The table lists density, lattice parameter c, formation energy and volume per atom for 7 crystals of space group R3c. All values were calculated with HSE06 in VASP.

| crystal | density (g/cm³) | c (Å) | formation energy (eV/atom) | volume per atom (Å³) |
|---|---|---|---|---|
| LiTaS3 | 4.967 | 16.772 | −1.0393 | 19.0 |
| AlBiO3 | 8.495 | 13.361 | −2.1344 | 11.1 |
| AlInO3 | 6.204 | 13.354 | −2.3699 | 10.2 |
| LiTaSe3 | 6.440 | 17.589 | −0.8782 | 21.9 |
| ScGaO3 | 5.073 | 13.775 | −2.8304 | 10.6 |
| ZnSiO3 | 5.609 | 12.352 | −2.1754 | 8.4 |
| LiTaO3 | 7.452 | 13.783 | −2.8328 | 10.5 |

Of all crystals in the table, LiTaSe3 has the largest volume per atom, with 21.9 Å³. ZnSiO3 has the smallest, with 8.4 Å³. The lattice parameter c and the volume per atom mostly rise together. Where the lattice parameter c is larger, the volume per atom is usually larger too.

The tendency does not hold for every pair. For LiTaO3, the lattice parameter c is larger than for AlBiO3 (13.783 Å and 13.361 Å), but the volume per atom is smaller (10.5 Å³ and 11.1 Å³). Averaged over the 3 crystals that contain tantalum, the volume per atom is 17.1 Å³. Averaged over the others, it is 10.1 Å³.